**Calculated maximum atomic spin moments for crystals of space group F-43m**

For 9 crystals of space group F-43m, the table gives maximum atomic spin moments. Everything in it was computed with LDA in FLEUR MaX-R8.1. The atomic positions and cells were relaxed with PBEsol first, and the calculations here were run on those structures. The mean atomic mass is taken from the formula, not from any of the calculations.

\begin{tabular}{lrr}
\hline
crystal & max. spin moment of an atom (μB) & mean atomic mass (u) \\
\hline
Fe2NiSi & 2.32 & 49.6 \\
MnCoRhGe & 3.22 & 72.4 \\
MnCoAgGe & 3.22 & 73.6 \\
LiDyPd4 & 4.70 & 99.2 \\
TaCoW2 & 0.94 & 151.9 \\
MnNiAgGe & 3.47 & 73.5 \\
LaGdPd4 & 6.86 & 120.3 \\
MnGa4FeO8 & 4.10 & 37.0 \\
MnAgPtGe & 3.62 & 107.6 \\
\hline
\end{tabular}

Of all the crystals listed, LaGdPd4 has the largest maximum atomic spin moment and TaCoW2 the smallest maximum atomic spin moment: 6.86 μB and 0.94 μB, respectively. The mean atomic mass and the maximum atomic spin moment don't appear to be related in any obvious way here.